For this comparison I took 11 crystals of space group I4mm and calculated their basal-plane Drude plasma energy and maximum zone-centre phonon frequency without LO shift with PBEsol, using the unnamed code. The mean atomic mass in the table follows from the formula alone, not from any calculation.

| crystal | mean atomic mass (u) | basal-plane Drude plasma energy (eV) | max. phonon at Γ, no LO shift (cm⁻¹) |
|---|---|---|---|
| LiLaSi3 | 46 | 6.8 | 499 |
| NiCuSn | 80 | 6.4 | 222 |
| BaCuGe3 | 84 | 5.8 | 206 |
| SrZn3Ga | 71 | 5.7 | 184 |
| TiTaVC3 | 53 | 5.4 | 731 |
| LaGa3Rh | 90 | 5.3 | 240 |
| BaZn3Ga | 81 | 4.8 | 175 |
| LaIrSi3 | 83 | 4.0 | 385 |
| TiAlAg | 61 | 3.9 | 308 |
| TiWGe | 101 | 3.1 | 290 |
| TiAlRu | 59 | 3.0 | 387 |

I looked for a link between the basal-plane Drude plasma energy and the mean atomic mass in these crystals and did not find a clear one. If I sort the table by basal-plane Drude plasma energy, LiLaSi3 comes out on top at 6.8 eV and TiAlRu at the bottom at 3.0 eV. For TiTaVC3 and LaGa3Rh, the basal-plane Drude plasma energies of 5.4 eV and 5.3 eV are practically the same, while the mean atomic masses of 53 u and 90 u differ clearly. On average, the basal-plane Drude plasma energy is 3.9 eV for the 4 crystals that contain titanium and 5.5 eV for the rest.